10 crystals of space group Pa-3. Columns: volume per atom, maximum zone-centre phonon frequency without LO shift and band gap. Values calculated with r2SCAN, run in the unnamed code.

```
crystal,volume per atom (Å³),"max. phonon at Γ, no LO shift (cm⁻¹)",band gap (eV)
InSb,32.06,168.5,0.000
InAs,26.09,214.6,0.000
GaAs,21.08,253.5,0.000
RuSe2,17.74,276.2,0.506
InN,14.49,567.0,0.000
HgO2,13.78,808.8,0.000
SiO2,7.31,832.4,5.374
CdO2,12.50,873.0,1.902
ZnO2,9.64,882.5,2.882
MgO2,9.41,909.0,4.691
```

Replacing one element down its group lowers the band gap each time: ZnO2 2.882 eV, CdO2 1.902 eV, HgO2 0.000 eV. Where the volume per atom is larger, the band gap is mostly smaller. Counterexample: volume per atom of RuSe2 is larger than that of HgO2 (17.74 Å³, 13.78 Å³), yet the band gap of RuSe2 is larger (0.506 eV, 0.000 eV).